**Crystals of space group C2/m that contain selenium: formation energy, density and volume per atom**

For 9 crystals of space group C2/m that contain selenium, the formation energy, density and volume per atom were calculated in VASP with PBE+D3(BJ). The results are tabulated here. Unlike the other columns, the mean atomic mass follows directly from the formula.

| crystal | formation energy (eV/atom) | density (g/cm³) | volume per atom (Å³) | mean atomic mass (u) |
|---|---|---|---|---|
| ReMoSe2S2 | -0.556 | 7.70 | 18.13 | 84.0 |
| WSeS | -0.749 | 8.73 | 18.69 | 98.3 |
| NbWSe4 | -0.696 | 8.03 | 20.42 | 98.8 |
| HfTiSe4 | -1.210 | 6.70 | 22.39 | 90.4 |
| GeSn2Se6 | -0.280 | 5.88 | 24.61 | 87.1 |
| Sn2Se3S | -0.404 | 5.64 | 24.84 | 84.4 |
| HfSn2Se6 | -0.648 | 6.47 | 25.38 | 98.9 |
| Sb4Te4SeS | -0.202 | 6.31 | 29.15 | 110.8 |
| Bi4Te4SeS | -0.315 | 7.76 | 31.19 | 145.7 |

Bi4Te4SeS has the largest volume per atom in the table (31.19 Å³), and ReMoSe2S2 has the smallest volume per atom (18.13 Å³). A higher mean atomic mass mostly goes with a larger volume per atom in this table. WSeS has a higher mean atomic mass than Sn2Se3S (98.3 u against 84.4 u). Its volume per atom is nevertheless smaller: 18.69 Å³ against 24.84 Å³. The same holds for NbWSe4 against GeSn2Se6: mean atomic mass 98.8 u against 87.1 u, hence higher for NbWSe4, while the volume per atom of NbWSe4 (20.42 Å³) is smaller than the 24.61 Å³ of GeSn2Se6. Not all crystals here are known to be makeable. Some exist only as calculated structures.